Fermi velocity and maximum atomic spin moment computed for crystals that contain cobalt

Here are 8 crystals that contain cobalt with their Fermi velocity and maximum atomic spin moment. The values were calculated with LDA, using SIESTA 5.4.2. Before these calculations, the structures were relaxed with PBEsol, which is a different method from the one used for the values here. I should add that the mean atomic mass was not calculated in the runs. You get it from the formula alone.

```
crystal                mean atomic mass (u)  mean Fermi velocity (×10⁵ m/s)  max. spin moment of an atom (μB)
VCo2Sn (Heusler)                         72                             1.5                              0.85
FeCoB2 (Amm2)                            34                             2.0                              0.80
AlCoRu (half-Heusler)                    62                             2.1                              1.44
AlCoCu (P3m1)                            50                             2.3                              0.75
Co2NiIr (P3m1)                           92                             2.3                              1.62
Fe2CoPd (Pmmm)                           69                             2.7                              2.66
Co2PdPt (Pmmm)                          105                             3.0                              1.77
Mn2CoPd (P4/mmm)                         69                             3.0                              3.37
```

On the whole, the Fermi velocity goes up with the maximum atomic spin moment: where the maximum atomic spin moment is larger, the Fermi velocity is mostly higher too. The tendency does not hold for VCo2Sn and AlCoCu. Although VCo2Sn has a larger maximum atomic spin moment (0.85 μB against 0.75 μB), its Fermi velocity (1.5 ×10⁵ m/s) is lower than that of AlCoCu (2.3 ×10⁵ m/s). Averaged over the 3 crystals that contain palladium, the maximum atomic spin moment is 2.60 μB. For the remaining crystals the mean is 1.09 μB. Mn2CoPd has the largest maximum atomic spin moment in the table, at 3.37 μB. The smallest maximum atomic spin moment belongs to AlCoCu, at 0.75 μB.